Table of mean nearest-neighbour distances for crystals that contain thallium

Using VASP 6.6.1 with PBEsol, we computed mean nearest-neighbour distances for 11 crystals that contain thallium. The values follow. The column of mean atomic mass needs no calculation, since the formula fixes it.

```
crystal     structure  mean nearest-neighbour distance (Å)  mean atomic mass (u)
AlTlNi6N2      P4/mmm                                2.044                  61.2
KTlO2            R-3m                                2.420                  68.9
RbTlCl3         Fm-3m                                2.885                  79.2
CsRbTl2Cl6      F-43m                                2.890                  84.0
Al4GaTl3         R-3m                                3.108                  98.8
Zn3Tl            Immm                                2.678                 100.1
GaInTl2Se4       P2/m                                2.798                 113.6
CsTlBr3         Fm-3m                                3.051                 115.4
AlTl             R-3m                                3.140                 115.7
TlSbTe2          R-3m                                3.133                 145.3
GaTl5Bi6       I4/mmm                                3.312                 195.5
```

Crystals whose mean atomic mass is higher tend to have a larger mean nearest-neighbour distance as well. An exception: Zn3Tl has the higher mean atomic mass (100.1 u against 79.2 u for RbTlCl3) but a smaller mean nearest-neighbour distance (2.678 Å against 2.885 Å). GaTl5Bi6 shows the largest mean nearest-neighbour distance here (3.312 Å), while AlTlNi6N2 shows the smallest (2.044 Å).